Crystals with the spinel structure: calculated band gap, mean nearest-neighbour distance and elastic constant C11

This table collects the calculated band gap, mean nearest-neighbour distance and elastic constant C11 of 10 crystals with the spinel structure. VASP serves for all calculations, which use r2SCAN.

\begin{tabular}{lrrr}
\hline
crystal & band gap (eV) & mean nearest-neighbour distance (Å) & C11 (GPa) \\
\hline
In2CdSe4 & 0.73 & 2.69 & 71.86 \\
Hf2SiN4 & 0.00 & 1.93 & 467.15 \\
Zr2SiN4 & 0.00 & 1.94 & 432.75 \\
Mg2SiO4 & 5.98 & 1.78 & 352.19 \\
Cr2CdSe4 & 0.78 & 2.56 & 98.14 \\
Ge2SiN4 & 2.23 & 1.85 & 472.14 \\
HgAl2Se4 & 0.92 & 2.58 & 87.92 \\
SiSn2N4 & 2.04 & 1.92 & 401.46 \\
Al2CdSe4 & 2.04 & 2.58 & 90.57 \\
MgGa2O4 & 4.05 & 1.98 & 258.14 \\
\hline
\end{tabular}

The table spans elastic constant C11 values between 71.86 GPa, for In2CdSe4, and 472.14 GPa, for Ge2SiN4. The elastic constant C11 and the mean nearest-neighbour distance run in opposite directions: where the elastic constant C11 is higher, the mean nearest-neighbour distance is usually smaller. Hf2SiN4 and Mg2SiO4 illustrate a departure: the elastic constant C11 is 467.15 GPa for Hf2SiN4 and 352.19 GPa for Mg2SiO4, but the mean nearest-neighbour distance of Hf2SiN4 (1.93 Å) is larger than that of Mg2SiO4 (1.78 Å).